Band gap and effective hole mass in crystals that contain phosphorus

This entry lists 7 crystals that contain phosphorus together with their band gap and effective hole mass, which I obtained from GAM calculations in VASP 6.6.1.

\begin{tabular}{lrr}
\hline
crystal & band gap (eV) & hole mass (mₑ) \\
\hline
Cd2Ge2AsP3 (C2) & 0.663 & 0.15 \\
GaIn6P7 (R3) & 1.080 & 0.19 \\
Al5Sb3P2 (R3m) & 0.345 & 0.22 \\
AlIn4P5 (I-4m2) & 1.372 & 0.24 \\
MgPbP2 (I-42d) & 0.657 & 0.24 \\
ZnGeP2 (I-42d) & 1.608 & 0.26 \\
AgPN2 (I-42d) & 2.148 & 1.23 \\
\hline
\end{tabular}

In this set the effective hole mass is smallest for Cd2Ge2AsP3 (0.15 mₑ) and largest for AgPN2 (1.23 mₑ). Crystals with a larger effective hole mass mostly have a larger band gap as well, though not without exceptions. An exception I find is Al5Sb3P2, whose effective hole mass (0.22 mₑ) is larger than that of Cd2Ge2AsP3 (0.15 mₑ) while its band gap (0.345 eV) is smaller than that of Cd2Ge2AsP3 (0.663 eV). A further exception appears when I compare MgPbP2 with GaIn6P7. MgPbP2 has the larger effective hole mass of the two, 0.24 mₑ against 0.19 mₑ, yet the band gap of MgPbP2 is smaller, with 0.657 eV against 1.080 eV for GaIn6P7.